**Ionisation energy and band gap for a set of films that contain phosphorus**

Using GPAW 26.7.0 with r2SCAN, I obtained ionisation energy and band gap for 9 films that contain phosphorus. These are listed in the table. I took the crystal structures from a previous relaxation with PBEsol.

```json
[
  {"crystal": "Al2GaP3(100)", "crystal structure": "Imm2", "film": "3.9 Å", "ionisation energy (eV)": 6.2, "band gap (eV)": 2.482},
  {"crystal": "AlP(110)", "crystal structure": "zinc blende", "film": "5.8 Å", "ionisation energy (eV)": 5.8, "band gap (eV)": 0.630},
  {"crystal": "Al2GaAsP2(11-20)", "crystal structure": "P3m1", "film": "5.9 Å", "ionisation energy (eV)": 5.7, "band gap (eV)": 0.628},
  {"crystal": "AlGa3As2P2(010)", "crystal structure": "Cm", "film": "9.8 Å", "ionisation energy (eV)": 5.5, "band gap (eV)": 1.137},
  {"crystal": "Ga3As2P(100)", "crystal structure": "Imm2", "film": "7.9 Å", "ionisation energy (eV)": 5.4, "band gap (eV)": 1.341},
  {"crystal": "Ga2InAs2P(11-20)", "crystal structure": "P3m1", "film": "8.1 Å", "ionisation energy (eV)": 5.3, "band gap (eV)": 1.409},
  {"crystal": "AlGaSbP(11-20)", "crystal structure": "P3m1", "film": "8.2 Å", "ionisation energy (eV)": 5.3, "band gap (eV)": 1.468},
  {"crystal": "SrCaPBr(110)", "crystal structure": "P4/mmm", "film": "12.3 Å", "ionisation energy (eV)": 3.4, "band gap (eV)": 0.789},
  {"crystal": "Ba5P4(001)", "crystal structure": "Pnma", "film": "8.4 Å", "ionisation energy (eV)": 2.1, "band gap (eV)": 1.049}
]
```

Within this set, the ionisation energy does not follow the band gap in any recognizable manner. The mean ionisation energy is 5.6 eV for the 6 crystals that contain gallium and 3.8 eV for those that do not. The largest value of ionisation energy in this set, 6.2 eV, is that of Al2GaP3(100). The smallest, 2.1 eV, is that of Ba5P4(001).